**Computed maximum atomic spin moment, density of states near the Fermi level and work function for single layers**

The table lists the maximum atomic spin moment, density of states near the Fermi level and work function of 7 single layers, calculated with PBE in GPAW. The structures had been relaxed with PBEsol before these calculations.

| crystal | max. spin moment of an atom (μB) | DOS within 0.2 eV of the Fermi level (states/eV per atom) | work function (eV) |
|---|---|---|---|
| HfVS4 | 1.01 | 0.4 | 5.802 |
| ZrVS4 | 0.96 | 0.5 | 5.770 |
| TiVS4 | 0.35 | 0.6 | 5.563 |
| FeRuCS | 0.66 | 0.9 | 5.027 |
| CoPd5Br2 | 2.28 | 1.1 | 4.960 |
| CrWSn2Te6 | 2.74 | 0.8 | 4.487 |
| CoPd5I2 | 2.28 | 1.1 | 4.289 |

HfVS4 has the largest work function (5.802 eV) and CoPd5I2 the smallest work function (4.289 eV). Across the table, a higher density of states near the Fermi level generally occurs with a smaller work function.

FeRuCS runs against this trend: its density of states near the Fermi level is higher than that of CrWSn2Te6 (0.9 states/eV per atom against 0.8 states/eV per atom), yet its work function is larger (5.027 eV against 4.487 eV). Grouping the crystals by whether they contain vanadium gives a mean work function of 5.712 eV for the 3 that do and 4.691 eV for the others.